All entries are calculated values: the mean nearest-neighbour distance and density of 16 crystals of four elements, computed with optB88-vdW using CP2K.

<table>
<tr><th>crystal</th><th>structure</th><th>mean nearest-neighbour distance (Å)</th><th>density (g/cm³)</th></tr>
<tr><td>AlGaIn2Sb4</td><td>Pm</td><td>2.746</td><td>5.039</td></tr>
<tr><td>Y4AsPS3</td><td>P-6m2</td><td>2.742</td><td>4.113</td></tr>
<tr><td>Al3GaIn2As6</td><td>Cm</td><td>2.512</td><td>4.485</td></tr>
<tr><td>ZrHfTi6N8</td><td>P2/m</td><td>2.153</td><td>6.802</td></tr>
<tr><td>Si4Ge2SnC3</td><td>Cm</td><td>2.029</td><td>4.366</td></tr>
<tr><td>Ag2SnPbI6</td><td>P4/m</td><td>3.205</td><td>4.903</td></tr>
<tr><td>HfVWC3</td><td>P-3m1</td><td>2.172</td><td>11.790</td></tr>
<tr><td>Ti6V3WSi6</td><td>P312</td><td>2.533</td><td>5.604</td></tr>
<tr><td>ZnGeSn2O4</td><td>P4mm</td><td>2.135</td><td>5.104</td></tr>
<tr><td>LiScI2N2</td><td>P2_1/c</td><td>2.132</td><td>3.278</td></tr>
<tr><td>Al3In2As3P2</td><td>R3m</td><td>2.477</td><td>4.005</td></tr>
<tr><td>YAlGaN3</td><td>Cm</td><td>1.978</td><td>4.810</td></tr>
<tr><td>InAgNF</td><td>P3m1</td><td>2.214</td><td>5.710</td></tr>
<tr><td>KLaTi2O6</td><td>P4/mmm</td><td>2.119</td><td>5.068</td></tr>
<tr><td>Al3Ga3As4P2</td><td>Cm</td><td>2.430</td><td>3.956</td></tr>
<tr><td>AlPd3Pb2Br2</td><td>Imm2</td><td>2.722</td><td>7.425</td></tr>
</table>

The highest density in the table belongs to HfVWC3 (11.790 g/cm³), the lowest density to LiScI2N2 (3.278 g/cm³). No clear relation between mean nearest-neighbour distance and density is apparent in this table. These calculations say nothing about whether all of the crystals can be made, and some exist only on paper.